Calculated surface energy and mean nearest-neighbour distance of films with (010) faces

The table lists the surface energy and mean nearest-neighbour distance of 11 films with (010) faces, calculated with PET-OMAD-S in UPET.

```
crystal,crystal structure,film,surface energy (J/m²),mean nearest-neighbour distance (Å)
TaNbB2(010),Amm2,9.8 Å,3.91,2.093
Rh2SiGe(010),Pmc2_1,19.3 Å,2.40,2.380
ZrTi7N4(010),Amm2,10.5 Å,2.20,2.043
Pt2SiGe(010),P2_1/m,7.4 Å,1.50,2.396
Pd2SiGe(010),P2_1/m,5.2 Å,1.35,2.403
Ag2Pd3Sn(010),C2/m,8.3 Å,1.31,2.711
CaZn3Se4(010),Amm2,15.2 Å,0.92,2.413
ZrGeO4(010),Cmmm,6.7 Å,0.92,1.904
RuAs4(010),P2_1/c,5.1 Å,0.89,2.413
Ge2Sn3Pb(010),Imm2,13.4 Å,0.72,2.716
Ga3SbAs2(010),Imm2,18.8 Å,0.65,2.482
```

There is a general tendency for the mean nearest-neighbour distance to decrease as the surface energy increases. Compare Pt2SiGe(010) with ZrGeO4(010): the surface energy is 1.50 J/m² and 0.92 J/m² respectively, so Pt2SiGe(010) has the higher surface energy, yet its mean nearest-neighbour distance is larger (2.396 Å against 1.904 Å). The largest mean nearest-neighbour distance belongs to Ge2Sn3Pb(010) (2.716 Å) and the smallest to ZrGeO4(010) (1.904 Å).